# Density and mean nearest-neighbour distance of crystals that contain tantalum

For this part of the report, 18 crystals that contain tantalum were calculated with r2SCAN in the unnamed code, and their density and mean nearest-neighbour distance are given in the table. The mean atomic mass in the table was not a result of the calculations but followed directly from the formula of each crystal.

| crystal | structure | mean atomic mass (u) | density (g/cm³) | mean nearest-neighbour distance (Å) |
|---|---|---|---|---|
| Ta3MoO8 | Cm | 64 | 8.05 | 1.953 |
| Ca2TaAlO6 | Fm-3m | 38 | 5.66 | 2.050 |
| Ta4N5 | I4/m | 88 | 13.12 | 2.104 |
| K2TaNbO6 | P4/mmm | 45 | 5.84 | 2.161 |
| TiTa3C4 | P4/mmm | 80 | 12.17 | 2.183 |
| TaMoN2 | Pmma | 76 | 12.26 | 2.183 |
| TiTa2N | P4/nmm | 106 | 12.45 | 2.220 |
| TaTeO | Cmmm | 108 | 9.70 | 2.306 |
| Ta3Co3SiGe2 | P-6 | 99 | 12.08 | 2.428 |
| Ta2Si3Ge | C2 | 86 | 9.58 | 2.547 |
| TaNb3Cr8 | P3m1 | 73 | 8.80 | 2.554 |
| TiTaCu | P4/nmm | 97 | 10.46 | 2.687 |
| TaIr3 | Cu3Au type | 189 | 21.24 | 2.756 |
| TaW2Mo | F-43m | 161 | 16.48 | 2.763 |
| Ta6Mo | C2/m | 169 | 15.87 | 2.783 |
| TiTaAl2 | C2/m | 71 | 7.23 | 2.810 |
| SrLi2Ta2Te7 | I4/mmm | 113 | 6.45 | 2.838 |
| Ta6Nb | R-3 | 168 | 15.48 | 2.849 |

I found that a higher density usually went together with a higher mean atomic mass. The trend was broken by TaMoN2 and SrLi2Ta2Te7: although the density of TaMoN2 (12.26 g/cm³) was higher than that of SrLi2Ta2Te7 (6.45 g/cm³), its mean atomic mass (76 u) was lower than that of SrLi2Ta2Te7 (113 u). The atoms of SrLi2Ta2Te7 took up more room than those of TaMoN2 (29.12 Å³ against 10.32 Å³ per atom), which made SrLi2Ta2Te7 less dense even though its atoms were heavier. Ta4N5 and TaTeO likewise went against the tendency. In our results Ta4N5 showed the higher density (13.12 g/cm³ versus 9.70 g/cm³) together with a lower mean atomic mass (88 u versus 108 u). Even with heavier atoms, TaTeO ended up less dense than Ta4N5. The reason was the volume per atom, which was 18.53 Å³ for TaTeO and only 11.16 Å³ for Ta4N5. Splitting the table into the 4 crystals that contain oxygen and the rest gave a mean density of 7.31 g/cm³ for the first group and 12.40 g/cm³ for the second. The highest density in the table was found for TaIr3, at 21.24 g/cm³, while the lowest density was that of Ca2TaAlO6, at 5.66 g/cm³.